This table holds the surface energy and ionisation energy for 9 films that contain tellurium. None of it is measured: the numbers were computed with r2SCAN, using VASP 6.6.1.

```
crystal	crystal structure	film	surface energy (J/m²)	ionisation energy (eV)
Cd2TeSe(100)	P4/nmm	8.3 Å	0.118	5.07
Sc2Ge2Te4Se(010)	Cm	11.5 Å	0.170	5.12
GaIn2Te2Se(11-20)	P3m1	8.4 Å	0.188	4.68
CdPb4Te5(110)	I4/m	14.2 Å	0.274	4.67
KNaTe(001)	Pnma	18.5 Å	0.317	3.66
Mg2Cd3Te5(11-20)	R3m	6.9 Å	0.338	5.68
HfTe2(001)	Fd-3m	8.4 Å	0.397	5.22
Pb4TeSe2S(001)	C2/m	21.3 Å	0.413	5.24
NaLaTe2(10-10)	R-3m	4.0 Å	0.545	4.65
```

The highest ionisation energy belongs to Mg2Cd3Te5(11-20), with 5.68 eV, and the lowest ionisation energy to KNaTe(001), with 3.66 eV. In this table, the surface energy and the ionisation energy show no clear relation to each other.